# Computed density, mean nearest-neighbour distance, density of states near the Fermi level and formation energy for crystals of space group I4/mmm that contain tin

Below are 10 crystals of space group I4/mmm that contain tin, each with its density, mean nearest-neighbour distance, density of states near the Fermi level and formation energy as calculated with r2SCAN in the unnamed plane-wave code.

```json
[
  {"crystal": "Si2Sn", "density (g/cm³)": 4.93, "mean nearest-neighbour distance (Å)": 2.6376, "DOS within 0.2 eV of the Fermi level (states/eV per atom)": 0.45, "formation energy (eV/atom)": 0.56},
  {"crystal": "Ni4CuSn2Sb", "density (g/cm³)": 8.30, "mean nearest-neighbour distance (Å)": 2.4962, "DOS within 0.2 eV of the Fermi level (states/eV per atom)": 0.61, "formation energy (eV/atom)": 0.28},
  {"crystal": "InCu4Sn2Sb", "density (g/cm³)": 7.74, "mean nearest-neighbour distance (Å)": 2.6835, "DOS within 0.2 eV of the Fermi level (states/eV per atom)": 0.43, "formation energy (eV/atom)": 0.25},
  {"crystal": "InAg4Sn2Sb", "density (g/cm³)": 7.95, "mean nearest-neighbour distance (Å)": 2.8477, "DOS within 0.2 eV of the Fermi level (states/eV per atom)": 0.46, "formation energy (eV/atom)": 0.21},
  {"crystal": "InNi4Sn2Sb", "density (g/cm³)": 8.31, "mean nearest-neighbour distance (Å)": 2.5968, "DOS within 0.2 eV of the Fermi level (states/eV per atom)": 0.64, "formation energy (eV/atom)": 0.16},
  {"crystal": "Ag3Sn4", "density (g/cm³)": 8.24, "mean nearest-neighbour distance (Å)": 2.9953, "DOS within 0.2 eV of the Fermi level (states/eV per atom)": 0.38, "formation energy (eV/atom)": 0.15},
  {"crystal": "InAu4Sn2Sb", "density (g/cm³)": 11.38, "mean nearest-neighbour distance (Å)": 2.8203, "DOS within 0.2 eV of the Fermi level (states/eV per atom)": 0.41, "formation energy (eV/atom)": -0.10},
  {"crystal": "InNiSn", "density (g/cm³)": 8.34, "mean nearest-neighbour distance (Å)": 2.7000, "DOS within 0.2 eV of the Fermi level (states/eV per atom)": 0.36, "formation energy (eV/atom)": -0.11},
  {"crystal": "Nb4Sn3", "density (g/cm³)": 8.80, "mean nearest-neighbour distance (Å)": 2.9277, "DOS within 0.2 eV of the Fermi level (states/eV per atom)": 0.61, "formation energy (eV/atom)": -0.15},
  {"crystal": "AgPdSn", "density (g/cm³)": 9.87, "mean nearest-neighbour distance (Å)": 2.7296, "DOS within 0.2 eV of the Fermi level (states/eV per atom)": 0.32, "formation energy (eV/atom)": -0.23}
]
```

Crystals with a higher formation energy mostly have a lower density. The tendency does not hold between Ni4CuSn2Sb and InAg4Sn2Sb: the formation energy is 0.28 eV/atom for Ni4CuSn2Sb and 0.21 eV/atom for InAg4Sn2Sb, but the density is 8.30 g/cm³ for Ni4CuSn2Sb and 7.95 g/cm³ for InAg4Sn2Sb, so Ni4CuSn2Sb has the higher density. The density ranges from 4.93 g/cm³ for Si2Sn to 11.38 g/cm³ for InAu4Sn2Sb.